The table below lists the volume per atom and band gap of 6 crystals of space group P2_13 that contain selenium, calculated with PBEsol in GPAW 26.7.0.

| crystal | volume per atom (Å³) | band gap (eV) |
|---|---|---|
| PdBiSe | 22.1 | 0.0 |
| NiBiSe | 19.4 | 0.0 |
| IrSbSe | 19.6 | 1.1 |
| RuTeSe | 19.3 | 0.2 |
| PtBiSe | 22.3 | 0.0 |
| RhPSe | 16.2 | 1.2 |

Of all crystals in the table, PtBiSe has the largest volume per atom (22.3 Å³), and RhPSe has the smallest volume per atom (16.2 Å³). Crystals with a larger band gap tend to have a smaller volume per atom. One exception is IrSbSe, whose band gap of 1.1 eV is larger than the 0.0 eV of NiBiSe, whilst its volume per atom, 19.6 Å³, is larger than 19.4 Å³. The series NiBiSe 19.4 Å³, PdBiSe 22.1 Å³, PtBiSe 22.3 Å³ replaces one element by the next one down its group, and each replacement raises the volume per atom. On average, the volume per atom is 21.3 Å³ for the 3 crystals that contain bismuth. For the remaining crystals it is 18.4 Å³.